We calculate the densities of states near the Fermi level of 13 crystals that contain oxygen with HSE06, using the unnamed code, and collect the results in the table below. Before these calculations, another method, r2SCAN, relaxed the structures. Note the difference in origin: the calculations give the other values, while the formula gives the mean atomic mass.

```
crystal	DOS within 0.2 eV of the Fermi level (states/eV per atom)	mean atomic mass (u)
Ca2CuO3 (Immm)	0.09	31.9
SrCu2O3 (Cmmm)	0.22	43.8
Cu2SnO3 (Imm2)	0.08	49.0
SrLaNb2O6 (I-42m)	0.28	50.8
YWO4 (Cmmm)	0.35	56.1
TaMoO4 (Cmmm)	0.43	56.8
Sr3MgO (Pm-3m)	0.55	60.6
Zr3O (R-3c)	0.26	72.4
CuAuO2 (R-3m)	0.33	73.1
MnPbO2 (Cmcm)	0.14	73.5
Y6O (P-31m)	1.15	78.5
La2YO2 (I4/mmm)	0.76	79.7
Ba3ZnO (Pm-3m)	0.80	98.7
```

- Sort the table by density of states near the Fermi level, and the mean atomic mass mostly increases along with it.
- YWO4 does not fit this tendency: its density of states near the Fermi level is higher than that of MnPbO2 (0.35 states/eV per atom against 0.14 states/eV per atom), yet its mean atomic mass is lower, 56.1 u against 73.5 u.
- The 3 crystals that contain yttrium have a mean density of states near the Fermi level of 0.75 states/eV per atom. The others average 0.32 states/eV per atom.